## The calculated maximum shift of a host atom and outward shift of the neighbours of a set of point defects in crystals that contain aluminium

Using MEAM in LAMMPS 22 Jul 2025, we calculated the maximum shift of a host atom and outward shift of the neighbours of 11 point defects in crystals that contain aluminium, and the results are collected in the table below.

| crystal | crystal structure | defect | max. shift of a host atom (Å) | mean outward shift of neighbours (Å) |
|---|---|---|---|---|
| AlN | zinc blende | Al vacancy, cell of 31 atoms | 0.28 | 0.279 |
| Al3Pt2 | P-3m1 | Pt-on-Al antisite (6-fold site), −0.8% biaxial strain in the (0001) plane, cell of 45 atoms | 0.26 | 0.165 |
| Al3Co2Ni | P-3m1 | Co-on-Al antisite (next to 6 Co and 2 Ni), cell of 36 atoms | 0.20 | 0.179 |
| Al3Pd5 | Pbam | Pd vacancy (next to 5 Al and 7 Pd), cell of 31 atoms | 0.12 | -0.027 |
| Ti2AlN3 | C2/m | N vacancy (site 3 of 4), cell of 35 atoms | 0.08 | -0.002 |
| Al9Co7 | Pm-3m | Al-on-Co antisite (site 2 of 3), cell of 32 atoms | 0.08 | 0.080 |
| AlCo | CsCl type | Al-on-Co antisite, cell of 32 atoms | 0.08 | 0.079 |
| AlFe | CsCl type | Fe vacancy, cell of 31 atoms | 0.04 | -0.043 |
| Al2Pt | antifluorite | Al-on-Pt antisite, cell of 24 atoms | 0.04 | 0.035 |
| Al | fcc | Al vacancy, cell of 26 atoms | 0.03 | -0.032 |
| Al2Ni | I4/mmm | Ni vacancy, cell of 26 atoms | 0.03 | -0.014 |

On the whole, crystals with a larger maximum shift of a host atom also have a larger outward shift of the neighbours, though the rule is not strict. The trend is not without exceptions. The maximum shift of a host atom of the Pd vacancy in Al3Pd5 is larger than that of the Al-on-Pt antisite in Al2Pt, 0.12 Å compared with 0.04 Å, but the outward shift of the neighbours of the Pd vacancy in Al3Pd5 is smaller: -0.027 Å against 0.035 Å. The Al vacancy in AlN has the largest outward shift of the neighbours in the table, 0.279 Å, and the Fe vacancy in AlFe the smallest outward shift of the neighbours, -0.043 Å.